## Band gap on the k-point mesh, formation energy and net spin moment per atom of crystals of space group I-4

Here we list band gap on the k-point mesh, formation energy and net spin moment per atom for 16 crystals of space group I-4. The calculations used PBE+U and were run in VASP. Zero stands for any gap under 0.1 eV. Whether a crystal can be made is not shown by these calculations. Some entries are known only in theory.

```json
[
  {"crystal": "Li2ZrMnF8", "gap on the k-point mesh (eV)": 4.97, "formation energy (eV/atom)": -3.55, "net moment per atom (μB)": 0.42},
  {"crystal": "Mn4Al6WO16", "gap on the k-point mesh (eV)": 3.14, "formation energy (eV/atom)": -2.81, "net moment per atom (μB)": 0.00},
  {"crystal": "RbCr4F13", "gap on the k-point mesh (eV)": 2.48, "formation energy (eV/atom)": -2.86, "net moment per atom (μB)": 0.67},
  {"crystal": "Li2HfCoF8", "gap on the k-point mesh (eV)": 4.02, "formation energy (eV/atom)": -3.40, "net moment per atom (μB)": 0.25},
  {"crystal": "ZrMnCu2F8", "gap on the k-point mesh (eV)": 0.61, "formation energy (eV/atom)": -2.79, "net moment per atom (μB)": 0.42},
  {"crystal": "CaVCu2F8", "gap on the k-point mesh (eV)": 0.00, "formation energy (eV/atom)": -2.74, "net moment per atom (μB)": 0.08},
  {"crystal": "Gd8BiSb5", "gap on the k-point mesh (eV)": 0.00, "formation energy (eV/atom)": -0.99, "net moment per atom (μB)": 4.43},
  {"crystal": "Gd2MoGeO8", "gap on the k-point mesh (eV)": 2.76, "formation energy (eV/atom)": -2.93, "net moment per atom (μB)": 1.17},
  {"crystal": "Li2HfFeF8", "gap on the k-point mesh (eV)": 4.68, "formation energy (eV/atom)": -3.47, "net moment per atom (μB)": 0.33},
  {"crystal": "NaCo4F13", "gap on the k-point mesh (eV)": 2.10, "formation energy (eV/atom)": -2.17, "net moment per atom (μB)": 0.00},
  {"crystal": "HfMnCu2F8", "gap on the k-point mesh (eV)": 0.43, "formation energy (eV/atom)": -2.81, "net moment per atom (μB)": 0.42},
  {"crystal": "Li2TiMnF8", "gap on the k-point mesh (eV)": 2.43, "formation energy (eV/atom)": -3.33, "net moment per atom (μB)": 0.42},
  {"crystal": "CaLi2VF8", "gap on the k-point mesh (eV)": 2.31, "formation energy (eV/atom)": -3.35, "net moment per atom (μB)": 0.08},
  {"crystal": "KFe4F13", "gap on the k-point mesh (eV)": 3.27, "formation energy (eV/atom)": -2.56, "net moment per atom (μB)": 0.00},
  {"crystal": "Sr8VPt3O16", "gap on the k-point mesh (eV)": 0.61, "formation energy (eV/atom)": -2.48, "net moment per atom (μB)": 0.04},
  {"crystal": "CsNi4F13", "gap on the k-point mesh (eV)": 1.96, "formation energy (eV/atom)": -1.88, "net moment per atom (μB)": 0.00}
]
```

Crystals with a larger band gap on the k-point mesh mostly have a lower formation energy. There are exceptions. One exception is KFe4F13. It has a larger band gap on the k-point mesh than CaLi2VF8 (3.27 eV against 2.31 eV), but its formation energy is higher (-2.56 eV/atom against -3.35 eV/atom). The 3 crystals that contain copper have a mean band gap on the k-point mesh of 0.35 eV. The others have a mean of 2.67 eV.